### Results for films with (010) faces: surface energy and density of states near the Fermi level

We calculated the surface energy and density of states near the Fermi level of 15 films with (010) faces with PBE, using VASP. The results are collected in the table.

| crystal | crystal structure | film | surface energy (J/m²) | DOS within 0.2 eV of the Fermi level (states/eV per atom) |
|---|---|---|---|---|
| BaSrMg2(010) | Cm | 4.1 Å | 0.5 | 1.18 |
| CoNiF4(010) | Cmmm | 10.0 Å | 0.5 | 0.48 |
| HfVO4(010) | Cmmm | 13.3 Å | 0.5 | 0.44 |
| CaZrGa2Pb2(010) | Amm2 | 8.7 Å | 0.6 | 0.59 |
| Pt2TeSe2S(010) | Cm | 7.6 Å | 0.8 | 0.55 |
| CoAgSi2(010) | Pmn2_1 | 6.5 Å | 1.0 | 0.67 |
| ZrSn2(010) | Fddd | 12.1 Å | 1.1 | 0.56 |
| ZrTiN2(010) | Pmmn | 6.7 Å | 1.2 | 0.39 |
| TiNbSi2(010) | Immm | 6.8 Å | 1.3 | 0.78 |
| Al5Cu3Rh2(010) | Cm | 4.1 Å | 1.4 | 0.50 |
| AgW2(010) | Fmmm | 8.9 Å | 2.0 | 0.71 |
| TaNbAsP(010) | Imm2 | 6.9 Å | 2.4 | 0.53 |
| ZrTi5N6(010) | C2/m | 4.6 Å | 2.8 | 0.49 |
| TaNb2N3(010) | Amm2 | 8.9 Å | 2.9 | 0.54 |
| Ta3CN2(010) | Amm2 | 9.2 Å | 3.1 | 0.48 |

If we separate the 3 crystals that contain tantalum from the rest, their mean surface energy is 2.8 J/m², against 1.1 J/m² for the rest. The density of states near the Fermi level does not follow the surface energy in any clear way here.